Volume per atom and density calculated for crystals that contain sodium

For 8 crystals that contain sodium, the volume per atom and density were obtained from MACE-MPA-0+D3(BJ) calculations carried out in MACE 0.3.16, and the results are compiled below. The mean atomic mass is not a calculated result but follows directly from the chemical formula.

| crystal | mean atomic mass (u) | volume per atom (Å³) | density (g/cm³) |
|---|---|---|---|
| NaLiS2 (P-3m1) | 24 | 18.4 | 2.12 |
| K2NaAlF6 (Fm-3m) | 24 | 13.6 | 2.96 |
| NaNbO3 (cubic perovskite) | 33 | 12.7 | 4.29 |
| K3Na2Cl5 (Immm) | 34 | 27.2 | 2.08 |
| K2NaNb3O9 (P3m1) | 35 | 13.2 | 4.40 |
| Na3Sb (P6_3/mmc) | 48 | 27.5 | 2.88 |
| NaTaO3 (R3c) | 50 | 12.0 | 6.98 |
| NaTaO3 (cubic perovskite) | 50 | 12.5 | 6.72 |

Among the crystals listed, Na3Sb exhibits the largest volume per atom, at 27.5 Å³, while NaTaO3 (R3c) exhibits the smallest, at 12.0 Å³. As a general tendency, crystals whose density is higher have a smaller volume per atom. One counterexample is found in K2NaNb3O9, whose density is higher than that of NaNbO3 (4.40 g/cm³ against 4.29 g/cm³) while its volume per atom is larger (13.2 Å³ against 12.7 Å³). The density is given by the mean atomic mass divided by the volume per atom. With the mass in u and the volume in Å³, multiplication by 1.6605 yields g/cm³. NaLiS2 and K3Na2Cl5 have nearly the same density (2.12 g/cm³ and 2.08 g/cm³) but clearly different volumes per atom (18.4 Å³ and 27.2 Å³). Averaged over the 4 crystals that contain oxygen, the volume per atom amounts to 12.6 Å³. The average over the rest of the table is 21.7 Å³.